**Data set of films with (100) faces: surface energy and mean nearest-neighbour distance**

The table below gives surface energy and mean nearest-neighbour distance for 16 films with (100) faces, calculated with Stillinger-Weber using LAMMPS 22 Jul 2025.

```json
[
  {"crystal": "ZnCd2Se3(100)", "crystal structure": "I-4m2", "film": "8.5 Å", "surface energy (J/m²)": 0.821, "mean nearest-neighbour distance (Å)": 2.5365},
  {"crystal": "Zn4CdSe5(100)", "crystal structure": "I-4m2", "film": "8.2 Å", "surface energy (J/m²)": 0.902, "mean nearest-neighbour distance (Å)": 2.4693},
  {"crystal": "Zn3SeS2(100)", "crystal structure": "Imm2", "film": "9.6 Å", "surface energy (J/m²)": 1.084, "mean nearest-neighbour distance (Å)": 2.3733},
  {"crystal": "Cd3Hg2Se5(100)", "crystal structure": "I-4m2", "film": "8.7 Å", "surface energy (J/m²)": 0.680, "mean nearest-neighbour distance (Å)": 2.6226},
  {"crystal": "Zn5SeS4(100)", "crystal structure": "Imm2", "film": "7.7 Å", "surface energy (J/m²)": 1.125, "mean nearest-neighbour distance (Å)": 2.3582},
  {"crystal": "Zn5Te4Se(100)", "crystal structure": "Imm2", "film": "8.5 Å", "surface energy (J/m²)": 0.745, "mean nearest-neighbour distance (Å)": 2.5699},
  {"crystal": "Zn4HgTeSe4(100)", "crystal structure": "Imm2", "film": "8.4 Å", "surface energy (J/m²)": 0.786, "mean nearest-neighbour distance (Å)": 2.4947},
  {"crystal": "Zn3Te2Se(100)", "crystal structure": "Imm2", "film": "8.4 Å", "surface energy (J/m²)": 0.772, "mean nearest-neighbour distance (Å)": 2.5239},
  {"crystal": "CdHg2Se2S(100)", "crystal structure": "Cmc2_1", "film": "6.4 Å", "surface energy (J/m²)": 0.547, "mean nearest-neighbour distance (Å)": 2.5664},
  {"crystal": "ZnHg2TeS2(100)", "crystal structure": "Imm2", "film": "6.4 Å", "surface energy (J/m²)": 0.680, "mean nearest-neighbour distance (Å)": 2.4739},
  {"crystal": "Cd5Se2S3(100)", "crystal structure": "I-4m2", "film": "8.4 Å", "surface energy (J/m²)": 0.855, "mean nearest-neighbour distance (Å)": 2.5513},
  {"crystal": "Cd3Hg2SeS4(100)", "crystal structure": "I-4m2", "film": "8.3 Å", "surface energy (J/m²)": 0.780, "mean nearest-neighbour distance (Å)": 2.5396},
  {"crystal": "Zn4CdS5(100)", "crystal structure": "I-4m2", "film": "7.8 Å", "surface energy (J/m²)": 1.121, "mean nearest-neighbour distance (Å)": 2.3571},
  {"crystal": "Zn2CdSeS2(100)", "crystal structure": "Imm2", "film": "7.9 Å", "surface energy (J/m²)": 0.987, "mean nearest-neighbour distance (Å)": 2.3949},
  {"crystal": "Zn6TeSe3S2(100)", "crystal structure": "C2", "film": "17.9 Å", "surface energy (J/m²)": 1.004, "mean nearest-neighbour distance (Å)": 2.4138},
  {"crystal": "CdHgS2(100)", "crystal structure": "Pna2_1", "film": "14.3 Å", "surface energy (J/m²)": 0.684, "mean nearest-neighbour distance (Å)": 2.5287}
]
```

Across the table, a higher surface energy tends to go with a smaller mean nearest-neighbour distance. Compare Cd5Se2S3(100) with ZnHg2TeS2(100). Although Cd5Se2S3(100) has the higher surface energy (0.855 J/m², against 0.680 J/m²), its mean nearest-neighbour distance of 2.5513 Å is larger than the 2.4739 Å of ZnHg2TeS2(100).